Using r2SCAN+rVV10 in the unnamed code, we computed the maximum gap near the Fermi level and maximum atomic spin moment of 17 manganese-doped crystals. The table summarizes what came out.

```
crystal    crystal structure                      defect  max. gap near the Fermi level (eV)  max. spin moment of an atom (μB)
HfSe2              CdI2 type  Mn-doped, cell of 27 atoms                               0.227                              3.39
YGa2N3                  P3m1  Mn-doped, cell of 24 atoms                               0.318                              3.25
GaSb             zinc blende  Mn-doped, cell of 32 atoms                               0.384                              4.20
Cu2ZnSnS4                I-4  Mn-doped, cell of 32 atoms                               0.434                              4.25
ZnO              zinc blende  Mn-doped, cell of 54 atoms                               0.573                              4.14
CdTe                  P3_121  Mn-doped, cell of 24 atoms                               0.601                              4.53
HfS2               CdI2 type  Mn-doped, cell of 27 atoms                               0.730                              3.17
CdSe                wurtzite  Mn-doped, cell of 36 atoms                               0.997                              4.44
AlFeO3                   R32  Mn-doped, cell of 40 atoms                               1.021                              3.78
GaN              zinc blende  Mn-doped, cell of 32 atoms                               1.075                              3.46
SnS2               CdI2 type  Mn-doped, cell of 27 atoms                               1.145                              3.21
In2Si2O7                C2/m  Mn-doped, cell of 33 atoms                               1.234                              3.50
ScVO4                 I4_1/a  Mn-doped, cell of 24 atoms                               1.638                              1.58
ZnTe             zinc blende  Mn-doped, cell of 32 atoms                               1.746                              4.46
ZrO2                  P2_1/c  Mn-doped, cell of 24 atoms                               2.314                              2.64
ZnS                   P6_3mc  Mn-doped, cell of 36 atoms                               2.316                              4.30
MgSe             zinc blende  Mn-doped, cell of 54 atoms                               2.866                              4.45
```

Knowing the maximum atomic spin moment of a crystal in this set does not tell you much about its maximum gap near the Fermi level. The maximum gap near the Fermi level spans a range from 0.227 eV for Mn-doped HfSe2 up to 2.866 eV for Mn-doped MgSe.